## Minimum direct gap and formation energy of crystals of space group Cc: calculated values

For 9 crystals of space group Cc, the minimum direct gap and formation energy were computed with LDA in CP2K 2026.2, and the results appear in the table.

| crystal | minimum direct gap (eV) | formation energy (eV/atom) |
|---|---|---|
| Na4GeO3 | 2.1 | -1.598 |
| Na4SnO3 | 2.0 | -1.516 |
| TiGeN2O | 2.7 | -1.473 |
| Na4PbO3 | 2.3 | -1.406 |
| Si5GeN8 | 4.6 | -1.321 |
| Ga2S3 | 1.5 | -0.807 |
| AlIn2P3 | 1.4 | -0.352 |
| BiSbS3 | 0.7 | -0.277 |
| Si5GeP8 | 0.5 | 0.013 |

The formation energy and the minimum direct gap tended to move in opposite directions in this table. The tendency did not hold for Si5GeN8 and Na4GeO3. Although Si5GeN8 had the higher formation energy, -1.321 eV/atom against -1.598 eV/atom, its minimum direct gap was larger (4.6 eV against 2.1 eV). The series Na4GeO3 2.1 eV, Na4SnO3 2.0 eV, Na4PbO3 2.3 eV replaced one element by the next one down its group, but the minimum direct gap did not change in one direction only. No crystal in the table exceeded the minimum direct gap of Si5GeN8, which came to 4.6 eV, and none fell below the 0.5 eV of Si5GeP8.